I ran PBE+U calculations in VASP 6.6.1 on 13 crystals that contain nickel to get their net spin moment per atom and band gap on the k-point mesh. The table gives the results. A gap below 0.1 eV counts as zero. Calculations like these do not show whether all of these crystals can be made, and some of them exist only on paper.

```
crystal              net moment per atom (μB)  gap on the k-point mesh (eV)
Rb2KNi2F7 (I4/mmm)                      0.000                          5.74
CsCdNiF6 (Imma)                         0.000                          1.96
NiTeO4 (P2_1/c)                         0.000                          1.01
CrInNi2O5 (Cmcm)                        0.000                          0.82
Tl3NiF6 (Fm-3m)                         0.110                          0.00
Ni3SiO5 (P4/nmm)                        0.000                          2.62
GdNi9Ge4 (I4/mcm)                       0.519                          0.00
TlFeNiF6 (C2/c)                         0.000                          3.40
GdNi9Si2 (I4_1/amd)                     0.584                          0.00
Gd5Ga11Ni6 (Cmmm)                       1.629                          0.00
CrNi6O8 (R-3m)                          0.133                          1.23
GdNiAg12 (Fm-3c)                        0.548                          0.00
Sr3CaNi2O6 (Cm)                         0.000                          2.54
```

I get a mean band gap on the k-point mesh of 0.00 eV for the 4 crystals that contain gadolinium and 2.15 eV for the remaining ones. Crystals with a larger net spin moment per atom mostly have a smaller band gap on the k-point mesh, though not without exceptions. Compare CrNi6O8 with CrInNi2O5: the first has the larger net spin moment per atom (0.133 μB against 0.000 μB) and still the larger band gap on the k-point mesh (1.23 eV against 0.82 eV).